Collected here are 12 crystals of 5 elements together with their density, band gap and formation energy, as calculated in VASP with PBE.

<table>
<tr><th>crystal</th><th>structure</th><th>density (g/cm³)</th><th>band gap (eV)</th><th>formation energy (eV/atom)</th></tr>
<tr><td>Ba2Ca2Li3MgZn4</td><td>Pm</td><td>3.6</td><td>0.00</td><td>−0.111</td></tr>
<tr><td>Ba2Ti4SnPbO12</td><td>Amm2</td><td>5.7</td><td>1.68</td><td>−2.735</td></tr>
<tr><td>BaZrAl4Si2Ge2</td><td>P2/m</td><td>4.1</td><td>0.00</td><td>−0.204</td></tr>
<tr><td>ZnBe2CdTeSe3</td><td>Pmm2</td><td>5.1</td><td>0.96</td><td>−0.573</td></tr>
<tr><td>KLaZrHfO6</td><td>I-4</td><td>6.5</td><td>3.81</td><td>−3.247</td></tr>
<tr><td>ZrTiSiSnO8</td><td>I-4m2</td><td>4.8</td><td>2.39</td><td>−2.483</td></tr>
<tr><td>LuScAlGaO6</td><td>Cm</td><td>6.0</td><td>3.45</td><td>−2.915</td></tr>
<tr><td>ZrHfCo4Si3Ge</td><td>Amm2</td><td>8.0</td><td>0.00</td><td>−0.698</td></tr>
<tr><td>MgScHfIn5O12</td><td>C2</td><td>5.6</td><td>1.57</td><td>−2.060</td></tr>
<tr><td>CsRbPtBr3Cl3</td><td>R3m</td><td>4.1</td><td>1.67</td><td>−1.208</td></tr>
<tr><td>ZrSi3GeSnN8</td><td>Pm</td><td>4.4</td><td>1.89</td><td>−0.549</td></tr>
<tr><td>MgZn2CdSe2S2</td><td>Cmm2</td><td>4.2</td><td>1.43</td><td>−0.847</td></tr>
</table>

The formation energy and the band gap largely run against each other: a higher formation energy usually comes with a smaller band gap. ZrSi3GeSnN8 and MgScHfIn5O12 provide a counterexample. The formation energy of ZrSi3GeSnN8 is higher (−0.549 eV/atom against −2.060 eV/atom), but the band gap of ZrSi3GeSnN8 is larger (1.89 eV against 1.57 eV).